Take 6 crystals that contain aluminium. Their densities of states near the Fermi level were worked out with PBEsol in SIESTA, and that is what the table shows. All crystal structures had been relaxed with r2SCAN before these calculations were run. The mean atomic mass column is different from the others, since it comes straight from the formula rather than from any calculation.

<table>
<tr><th>crystal</th><th>structure</th><th>DOS within 0.2 eV of the Fermi level (states/eV per atom)</th><th>mean atomic mass (u)</th></tr>
<tr><td>Al2CoNi</td><td>P2_1</td><td>0.77</td><td>43</td></tr>
<tr><td>La2TiAlSe6</td><td>Fm-3m</td><td>0.67</td><td>83</td></tr>
<tr><td>TiAl2CoNi2</td><td>Amm2</td><td>0.64</td><td>46</td></tr>
<tr><td>Al5Ni</td><td>P2/m</td><td>0.38</td><td>32</td></tr>
<tr><td>Al2Cu</td><td>I4/mcm</td><td>0.34</td><td>39</td></tr>
<tr><td>LaAlSe3</td><td>cubic perovskite</td><td>0.19</td><td>81</td></tr>
</table>

If you try to line up the mean atomic masses against the densities of states near the Fermi level, no clear pattern comes out for these crystals. If you run down the column, Al2CoNi has the highest density of states near the Fermi level at 0.77 states/eV per atom, and LaAlSe3 has the lowest at 0.19 states/eV per atom.